# Table of outward shift of the neighbours and defect formation energy for scandium vacancies

For 16 scandium vacancies, we calculated the outward shift of the neighbours and defect formation energy with PET-OMat-S, using UPET 0.3.1, and gathered the results in the table.

```
crystal     crystal structure                                                           defect  mean outward shift of neighbours (Å)  defect formation energy (eV)
Sc6GaTe2                P-62m                      Sc vacancy (12-fold site), cell of 26 atoms                                 -0.11                          1.38
Sc4CCl4O                    –  Sc vacancy (next to 1 C, 3 Cl and 2 O), sheet, cell of 19 atoms                                  0.05                          2.26
YSc5N6                   C2/m                       Sc vacancy (site 1 of 3), cell of 23 atoms                                  0.17                          8.85
Sc2Au2GeSn              P-4m2                       Sc vacancy (site 1 of 2), cell of 23 atoms                                  0.05                          2.99
ScGaO3                    R32                                     Sc vacancy, cell of 39 atoms                                  0.23                         12.25
YSc6InN8                 Cmmm                       Sc vacancy (site 2 of 2), cell of 31 atoms                                  0.14                          9.12
ScRuB                   P-62m                                     Sc vacancy, cell of 26 atoms                                 -0.07                          4.66
ScAs                rock salt                                     Sc vacancy, cell of 31 atoms                                 -0.01                          4.98
YSc2N3                  P-3m1                       Sc vacancy (site 2 of 3), cell of 35 atoms                                  0.18                          9.18
LiSc2Co               Heusler                                     Sc vacancy, cell of 31 atoms                                 -0.44                          1.72
ScAlGa2O6                  R3                                     Sc vacancy, cell of 39 atoms                                  0.13                         12.39
Sc3GeN2              P6_3/mmc                       Sc vacancy (6-fold site), cell of 35 atoms                                  0.16                          4.46
LiScSn           half-Heusler                                     Sc vacancy, cell of 23 atoms                                 -0.83                          0.71
Sc2ZnS4                spinel                                     Sc vacancy, cell of 27 atoms                                  0.11                          8.35
Sc5InN6                  P2/m                       Sc vacancy (site 1 of 3), cell of 23 atoms                                  0.14                          9.14
Sc7AlN8                  P2/m                       Sc vacancy (site 2 of 5), cell of 31 atoms                                  0.12                          9.35
```

- Crystals with a higher defect formation energy tend to have a larger outward shift of the neighbours as well, though not in every case.
- Compare the Sc vacancy in ScAlGa2O6 with the Sc vacancy in YSc5N6. The Sc vacancy in ScAlGa2O6 has a higher defect formation energy, 12.39 eV against 8.85 eV, and still its outward shift of the neighbours, at 0.13 Å, is smaller than that of the Sc vacancy in YSc5N6, at 0.17 Å.
- The Sc vacancy in Sc7AlN8 and the Sc vacancy in Sc3GeN2 break the pattern too: the Sc vacancy in Sc7AlN8 has the higher defect formation energy (9.35 eV against 4.46 eV), yet its outward shift of the neighbours is smaller than that of the Sc vacancy in Sc3GeN2 (0.12 Å against 0.16 Å).
- No crystal in the table exceeds the defect formation energy of the Sc vacancy in ScAlGa2O6, at 12.39 eV, and none falls below that of the Sc vacancy in LiScSn, at 0.71 eV.

For these defects, which are neutral, the energies are given for atoms exchanged with the pure elements.